### Maximum zone-centre phonon frequency without LO shift, lattice parameter a and minimum optical phonon frequency of crystals with the Heusler structure: calculated values

This table gathers maximum zone-centre phonon frequency without LO shift, lattice parameter a and minimum optical phonon frequency for 7 crystals with the Heusler structure. All of them came from PBEsol calculations run in Quantum ESPRESSO.

| crystal | max. phonon at Γ, no LO shift (cm⁻¹) | a (Å) | min. optical phonon at Γ (cm⁻¹) |
|---|---|---|---|
| Li2LaIn | 321 | 7.0316 | 93.7 |
| Ga2CuIr | 188 | 6.0061 | 98.9 |
| LiPd2Sn | 359 | 6.2518 | 121.0 |
| TiTaCu2 | 237 | 6.1071 | 128.7 |
| NbAgRu2 | 204 | 6.2265 | 146.1 |
| TiNi2Au | 231 | 5.9369 | 154.1 |
| TiNbAl2 | 309 | 6.3557 | 155.6 |

The largest lattice parameter a belonged to Li2LaIn (7.0316 Å), the smallest to TiNi2Au (5.9369 Å). Crystals with a larger lattice parameter a mostly had a higher maximum zone-centre phonon frequency without LO shift as well. Not every pair followed this tendency. Li2LaIn had the larger lattice parameter a (7.0316 Å against 6.2518 Å for LiPd2Sn), yet its maximum zone-centre phonon frequency without LO shift was lower: 321 cm⁻¹ against 359 cm⁻¹. Similar lattice parameters a did not mean similar maximum zone-centre phonon frequencies without LO shift: LiPd2Sn and NbAgRu2 had 6.2518 Å and 6.2265 Å, but 359 cm⁻¹ and 204 cm⁻¹.